Calculated values of lattice parameter c, volume per atom and band gap for 6 crystals of space group P4/mcc that contain oxygen follow. Method: PBEsol. Program: Quantum ESPRESSO.

| crystal | c (Å) | volume per atom (Å³) | band gap (eV) |
|---|---|---|---|
| Sr2NiWO6 | 8.01 | 11.978 | 0.00 |
| Sr2TaGaO6 | 7.98 | 12.260 | 3.27 |
| Sr2TiSnO6 | 8.05 | 12.489 | 2.71 |
| Sr2RuSnO6 | 8.04 | 12.614 | 0.00 |
| Sr2ZrTiO6 | 8.14 | 12.754 | 2.65 |
| ZrTiPb2O6 | 8.18 | 12.998 | 2.06 |

Crystals with a larger volume per atom mostly have a larger lattice parameter c. The tendency fails for Sr2TaGaO6 compared with Sr2NiWO6: volume per atom 12.260 Å³ against 11.978 Å³, yet lattice parameter c 7.98 Å against 8.01 Å, so its lattice parameter c is smaller despite its larger volume per atom. Of the crystals, 3 contain titanium. Their mean volume per atom is 12.747 Å³, against 12.284 Å³ for the rest. Measured band gaps are usually larger than those calculated with PBEsol.